### Data for hafnium-doped crystals that contain phosphorus: distance to the site's neighbours, change in volume per atom and substitution energy

Calculations with PBEsol in VASP were performed for 8 hafnium-doped crystals that contain phosphorus, and the resulting distance to the site's neighbours, change in volume per atom and substitution energy are collected in the table below.

| crystal | crystal structure | defect | mean distance to neighbours (Å) | change in volume (%) | substitution energy (eV) |
|---|---|---|---|---|---|
| ScP | rock salt | Hf-doped, cell of 32 atoms | 2.61 | -0.313 | -0.009 |
| Ga4In2AsP5 | Cm | Hf-doped, cell of 24 atoms | 2.50 | 0.232 | 0.149 |
| Nb2AsP | Cm | Hf-doped, cell of 24 atoms | 2.61 | 1.012 | -0.190 |
| YZnCuP2 | P3m1 | Hf-doped, cell of 30 atoms | 2.98 | -1.585 | 1.596 |
| InP | zinc blende | Hf-doped, cell of 32 atoms | 2.50 | -0.063 | 0.263 |
| TaNb3P4 | Pmm2 | Hf-doped, −1.2% biaxial strain in the (010) plane, cell of 32 atoms | 2.55 | 0.481 | -0.037 |
| NbP | I4_1md | Hf-doped, cell of 36 atoms | 2.56 | 0.700 | -0.153 |
| AlGa2In2P5 | R3m | Hf-doped, cell of 30 atoms | 2.47 | 0.142 | 0.051 |

For most entries, a larger change in volume per atom is accompanied by a lower substitution energy. Hf-doped Ga4In2AsP5 and Hf-doped ScP run against this tendency. Although Hf-doped Ga4In2AsP5 has the larger change in volume per atom (0.232 %, compared with -0.313 % for Hf-doped ScP), its substitution energy of 0.149 eV is higher than the -0.009 eV of Hf-doped ScP. Taken together, the 3 crystals that contain niobium give a mean change in volume per atom of 0.731 %, the remaining ones a mean of -0.317 %. All defects were treated as neutral. Their energies are given for atoms exchanged with the pure elements.